All entries in the table below, the density and volume per atom of 12 crystals that contain tantalum, are results of calculations with BLYP performed in VASP.

```
crystal	density (g/cm³)	volume per atom (Å³)
TaHO3 (R-3c)	8.11	9.418
TaB2 (P6/mmm)	11.75	9.541
LiTaO3 (R3c)	7.03	11.150
TaB (Cmcm)	13.56	11.744
HfTa3C4 (P4/mmm)	13.39	11.924
KTaO3 (cubic perovskite)	6.63	13.433
BaTaO3 (cubic perovskite)	8.33	14.600
TaAl3 (I4/mmm)	6.61	16.455
TaMo7 (P4/mmm)	10.58	16.730
TaMo5 (P4/mmm)	10.87	16.823
TiTaAl2 (P4/mmm)	6.88	17.056
Ta5NbP6 (P-6)	8.54	19.181
```

The density is highest for TaB (13.56 g/cm³) and lowest for TaAl3 (6.61 g/cm³). The volume per atom does not follow the density in any recognisable way across this set. Density is the mean atomic mass divided by the volume per atom. With the mass in u and the volume in Å³, multiplying by 1.6605 gives the density in g/cm³. The 4 crystals that contain oxygen have a mean density of 7.53 g/cm³, the others one of 10.27 g/cm³.

With BLYP, the volumes are usually a little larger than measured, and the densities correspondingly a little too low.